Using CP2K 2026.2 with optB88-vdW, we calculated the work function and density of states near the Fermi level of 13 films with (110) faces, and the results are collected in the table. Prior to these calculations, r2SCAN was used to relax the structures.

| crystal | crystal structure | film | work function (eV) | DOS within 0.2 eV of the Fermi level (states/eV per atom) |
|---|---|---|---|---|
| NbO(110) | Pm-3m | 3.9 Å | 3.421 | 0.847 |
| TiMoN(110) | I4_1md | 4.4 Å | 3.879 | 0.963 |
| In2Ir(110) | antifluorite | 4.5 Å | 4.476 | 0.601 |
| WMoSi4(110) | P4/mmm | 9.0 Å | 4.561 | 0.454 |
| MgIr2Si(110) | Heusler | 4.2 Å | 4.623 | 0.732 |
| NbRh(110) | P4/mmm | 6.0 Å | 4.637 | 1.075 |
| V2In(110) | I4/mmm | 4.5 Å | 4.691 | 1.171 |
| Nb8In(110) | I4/mmm | 13.9 Å | 4.806 | 1.182 |
| NbAlRu2(110) | Heusler | 6.5 Å | 4.855 | 0.765 |
| WMo2(110) | I4/mmm | 8.9 Å | 5.013 | 0.876 |
| WP2(110) | C2/m | 8.7 Å | 5.120 | 0.487 |
| Al2RhIr(110) | P4/mmm | 4.2 Å | 5.231 | 0.651 |
| Ir(110) | fcc | 16.3 Å | 5.304 | 1.175 |

In this set, knowing the work function of a crystal says little about its density of states near the Fermi level. Close in work function, at 4.623 eV and 4.691 eV, the crystals MgIr2Si(110) and V2In(110) still differ markedly in density of states near the Fermi level, with 0.732 states/eV per atom and 1.171 states/eV per atom. Among all entries, Ir(110) shows the largest work function (5.304 eV) and NbO(110) the smallest (3.421 eV).